Consider the following 10 crystals that contain nickel. Their maximum atomic spin moments were calculated using VASP 6.6.1 at the r2SCAN level, and the results are given in the table. The crystal structures had been relaxed beforehand with PBE+U. The mean atomic mass listed here is fixed by the formula and is not part of the computed data.

\begin{tabular}{lrr}
\hline
crystal & max. spin moment of an atom (μB) & mean atomic mass (u) \\
\hline
Ba5Ni4NO13 (Pm) & 1.3 & 50 \\
Cs2Ni3PbF12 (R-3m) & 1.8 & 49 \\
Sr3InNiO6 (R-3c) & 1.0 & 48 \\
NaNi2AgO3 (P2\_12\_12\_1) & 1.6 & 42 \\
Sr3VNiO7 (I4mm) & 1.0 & 40 \\
VNiCuF6 (P4\_2nm) & 2.2 & 32 \\
Rb2Li3NiO4 (Ibam) & 1.9 & 31 \\
TiVNi2O6 (R3) & 1.6 & 31 \\
K3CoNi2F9 (P4/mmm) & 2.7 & 31 \\
Na5Mn2Ni5O12 (C2) & 3.0 & 30 \\
\hline
\end{tabular}

As a general tendency, where the maximum atomic spin moment is larger, the mean atomic mass is lower. This does not hold for every pair. Although the maximum atomic spin moment of Cs2Ni3PbF12 (1.8 μB) is larger than that of Sr3VNiO7 (1.0 μB), the mean atomic mass of Cs2Ni3PbF12 is higher: 49 u against 40 u. Taking the 3 crystals that contain fluorine on their own, we find a mean maximum atomic spin moment of 2.2 μB. For the remainder the mean is 1.6 μB.